Films that contain zinc: calculated electron affinity and surface energy

Using the unnamed code, I obtained the electron affinity and surface energy of 7 films that contain zinc at the PBEsol level. These calculated values are listed in the table.

| crystal | crystal structure | film | electron affinity (eV) | surface energy (J/m²) |
|---|---|---|---|---|
| Zn2CdTe3(100) | I-4m2 | 4.4 Å | 3.25 | 0.258 |
| Mg2Zn2CdTe5(010) | Imm2 | 8.9 Å | 3.55 | 0.317 |
| ZnTe(110) | zinc blende | 6.4 Å | 3.77 | 0.355 |
| Zn4CdTeSe4(010) | Imm2 | 8.2 Å | 3.91 | 0.358 |
| ZnCdSe2(11-20) | R3m | 6.2 Å | 4.00 | 0.368 |
| ZnGa2S4(101) | I-42m | 9.3 Å | 4.22 | 0.622 |
| ZnBeGeSnP4(100) | I-4 | 10.8 Å | 4.83 | 1.071 |

In this set, the surface energy is highest for ZnBeGeSnP4(100) and lowest for Zn2CdTe3(100), at 1.071 J/m² and 0.258 J/m² respectively. The ranking by electron affinity coincides exactly with the ranking by surface energy. I find a mean surface energy of 0.322 J/m² for the 4 crystals that contain tellurium, and of 0.687 J/m² for the rest.